The table lists the calculated minimum direct gap, electron affinity and ionisation energy of 13 films that contain nitrogen, obtained with r2SCAN in VASP 6.6.1. All structures are those obtained by prior relaxation with PBE.

\begin{tabular}{lrrrrr}
\hline
crystal & crystal structure & film & minimum direct gap (eV) & electron affinity (eV) & ionisation energy (eV) \\
\hline
Y3Sc2InN6(010) & – & 7 Å, Y at the surface & 1.185 & 2.3 & 3.447 \\
ScN(110) & rock salt & 6.4 Å & 1.506 & 2.3 & 3.634 \\
AlN(10-10) & wurtzite & 13.5 Å & 3.284 & 2.7 & 5.843 \\
Sc2Al3GaN6(100) & C2/m & 13.6 Å & 1.118 & 2.7 & 3.865 \\
YN(001) & rock salt & 14.7 Å & 0.588 & 2.8 & 3.351 \\
Sc3Al2GaN6(11-20) & – & 9 Å, Ga at the surface & 1.406 & 2.8 & 4.025 \\
Al4N3F3(100) & C2 & 16.4 Å & 2.135 & 2.8 & 4.896 \\
LuN(001) & rock salt & 11.8 Å & 0.627 & 2.9 & 3.479 \\
Al2GaB3P3N3(10-10) & P31m & 9.6 Å & 1.894 & 3.3 & 5.234 \\
Sc3In2N5(110) & I4/mmm & 4.6 Å & 0.873 & 3.4 & 4.180 \\
BN(110) & zinc blende & 5.1 Å & 3.962 & 3.6 & 6.752 \\
GaN(10-10) & wurtzite & 5.6 Å & 2.244 & 3.8 & 5.944 \\
GaInAsN(11-20) & P3m1 & 5.6 Å & 0.866 & 4.6 & 4.996 \\
\hline
\end{tabular}

- YN(001) has the lowest ionisation energy (3.351 eV), and BN(110) the highest (6.752 eV).
- Crystals with a larger minimum direct gap generally have a higher ionisation energy.
- Although the minimum direct gap of ScN(110) is larger than that of GaInAsN(11-20) (1.506 eV against 0.866 eV), its ionisation energy is lower (3.634 eV against 4.996 eV).